This table collects the band gaps of 16 crystals that contain sulfur. The values come from mBJ calculations carried out in VASP. Prior to the calculations, each structure was relaxed using r2SCAN. The column of mean atomic mass derives from composition alone.

```
crystal,structure,mean atomic mass (u),band gap (eV)
Ge2Sb2Te3S2,Cm,92.86,0.0
CuAgS,Cmcm,67.83,0.6
Cd5Hg3Te6SeS,P1,127.53,0.9
InAgTeS,I2_12_12_1,95.59,1.2
Zn2Hg2SeS3,P3m1,88.39,1.4
ZrHfSN2,Cm,65.96,1.7
Zn3CdTeSeS2,Cm,72.41,1.8
AgGaS2,I-42d,60.43,2.3
Na3SbSeS3,R3m,45.74,2.6
NaCdAgSiS4,I-4,49.95,2.8
SnS2,I-42d,60.94,2.9
Zn3Se2S,Cmc2_1,64.36,3.2
Zn5SeS4,I-4m2,53.41,3.4
Zn3BeSeS3,R3m,47.54,3.7
ZnH2SO5,P-1,19.94,7.2
CaSO4,Cmcm,22.69,8.3
```

A higher mean atomic mass generally goes with a smaller band gap. Zn3Se2S and Na3SbSeS3 depart from this. Zn3Se2S has the higher mean atomic mass (64.36 u against 45.74 u), yet its band gap is larger (3.2 eV against 2.6 eV). A further exception is Cd5Hg3Te6SeS, which has a higher mean atomic mass than Ge2Sb2Te3S2 (127.53 u against 92.86 u), yet its band gap is larger: 0.9 eV against 0.0 eV. Dividing the table by whether the crystals contain tellurium gives 4 crystals with a mean band gap of 1.0 eV and a remainder with a mean of 3.3 eV.